**Computed volume per atom and density for crystals of space group Cm**

For 10 crystals of space group Cm, the table lists volume per atom and density. These are calculated values, obtained with PBE in CP2K. I worked out the mean atomic mass from each formula, so it isn't a product of the calculations.

```
crystal      volume per atom (Å³)  density (g/cm³)  mean atomic mass (u)
Ga3In3Sb5As                 32.31            5.300                   103
Si2Ge3Sn5                   29.31            4.916                    87
Ge3TeSeS                    24.85            5.084                    76
La4S5O                      26.00            4.675                    73
Ga2In3As2P3                 25.66            4.703                    73
Si7Ge3Sn2                   23.68            3.809                    54
Al4Co3                      13.07            5.168                    41
Ga2InBN4                    11.26            5.917                    40
NbVO5                       13.72            3.869                    32
Ti4SN4O                     17.09            2.872                    30
```

There is a general tendency for the volume per atom to be larger where the mean atomic mass is higher. Al4Co3 goes against this: its mean atomic mass is higher than that of Ti4SN4O (41 u against 30 u), yet its volume per atom is smaller (13.07 Å³ against 17.09 Å³). The volume per atom ranges from 11.26 Å³ for Ga2InBN4 up to 32.31 Å³ for Ga3In3Sb5As.

PBE usually gives volumes slightly larger than measured ones, and so densities that are slightly too low.